## Calculated densities of states near the Fermi level of crystals that contain platinum

For 13 crystals that contain platinum, we report the densities of states near the Fermi level as obtained from calculations with PBE, run in GPAW. The crystal structures used here had already been relaxed with PBEsol before these calculations were run. The mean atomic mass is included for reference and comes from the formula, not from the calculations.

| crystal | structure | DOS within 0.2 eV of the Fermi level (states/eV per atom) | mean atomic mass (u) |
|---|---|---|---|
| TiPtSi4 | Amm2 | 0.515 | 59 |
| Co2PtSi3 | P4/mmm | 0.728 | 66 |
| Fe2Ni4PdPt | Pmmm | 0.767 | 81 |
| Ga4Ni3Pt | Cmmm | 0.429 | 81 |
| V3Pt | Pm-3n | 1.363 | 87 |
| AlGaPdPt | P4mm | 0.383 | 100 |
| Al4Pt3Ir | R3 | 0.450 | 111 |
| PtGe | Pnma | 0.247 | 134 |
| YPt | Pnma | 0.575 | 142 |
| Pt2Ir2WMo3 | Pmm2 | 0.524 | 156 |
| NiPt2Os | P4/mmm | 1.271 | 160 |
| Pt2Mo | Immm | 0.606 | 162 |
| AgAu2Pt | F-43m | 0.320 | 174 |

The density of states near the Fermi level ranges from 0.247 states/eV per atom for PtGe up to 1.363 states/eV per atom for V3Pt. In this table, the mean atomic mass and the density of states near the Fermi level show no clear relation to each other. NiPt2Os and Pt2Mo have nearly the same mean atomic mass, 160 u and 162 u, but clearly different densities of states near the Fermi level, 1.271 states/eV per atom and 0.606 states/eV per atom.

These results do not establish that all of the crystals can be made. Some of them exist only on paper.